**Crystals of space group Pm: density, mean nearest-neighbour distance, effective hole mass and minimum direct gap**

With r2SCAN in VASP, the density, mean nearest-neighbour distance, effective hole mass and minimum direct gap were calculated for 8 crystals of space group Pm. The table collects the results.

| crystal | density (g/cm³) | mean nearest-neighbour distance (Å) | hole mass (mₑ) | minimum direct gap (eV) |
|---|---|---|---|---|
| ScGe4Bi3Te10 | 6.3 | 2.8383 | 0.227 | 0.53 |
| ZnCd3Se4 | 5.5 | 2.5570 | 0.297 | 1.15 |
| Cd6TeSe3S2 | 5.3 | 2.6109 | 0.304 | 0.81 |
| YScAlN3 | 4.8 | 2.1424 | 0.659 | 0.99 |
| Mg3Cd3Te4S2 | 4.4 | 2.6454 | 0.398 | 1.28 |
| Sc3GaN4 | 4.2 | 2.0673 | 0.417 | 1.81 |
| Si5SnN8 | 3.9 | 1.7475 | 1.218 | 3.72 |
| Nb2VPO10 | 3.7 | 1.7488 | 4.336 | 1.33 |

A larger effective hole mass usually comes with a lower density in this table, with some exceptions. Against this tendency, YScAlN3 has a larger effective hole mass than Mg3Cd3Te4S2 (0.659 mₑ against 0.398 mₑ) but a higher density (4.8 g/cm³ against 4.4 g/cm³). At the top end of the density range stands ScGe4Bi3Te10 with 6.3 g/cm³. The bottom end is Nb2VPO10 with 3.7 g/cm³. Averaged over the 3 crystals that contain tellurium, the density is 5.3 g/cm³, against 4.4 g/cm³ for the rest.